The table below gives the density, band gap and mean nearest-neighbour distance of 13 crystals of space group R32, calculated with LDA in VASP.

```
crystal    density (g/cm³)  band gap (eV)  mean nearest-neighbour distance (Å)
Ta3CN2                15.1            0.0                                2.216
W2MoN3                14.1            0.0                                2.164
VW2N3                 13.5            0.0                                2.107
HfAl2PbO6              8.8            2.3                                1.950
Nb3V3Sn2               8.6            0.0                                2.597
LaAl2BiO6              7.9            2.8                                1.993
LuAlO3                 7.7            4.2                                1.978
GaInO3                 7.1            1.8                                2.012
TaNbH2O6               7.1            2.1                                1.551
SrZrAl2O6              5.5            3.6                                1.941
SrTiAl2O6              4.9            1.9                                1.898
Mg5Au                  4.6            0.0                                2.963
KNO3                   2.1            2.9                                1.530
```

Compare mean nearest-neighbour distance and band gap and you find that the larger the mean nearest-neighbour distance, the smaller the band gap, in most but not all cases. LuAlO3 and TaNbH2O6 run against this: LuAlO3 has the larger mean nearest-neighbour distance (1.978 Å against 1.551 Å), yet its band gap is larger (4.2 eV against 2.1 eV). The 8 crystals that contain oxygen have a mean band gap of 2.7 eV. For the others the mean is 0.0 eV.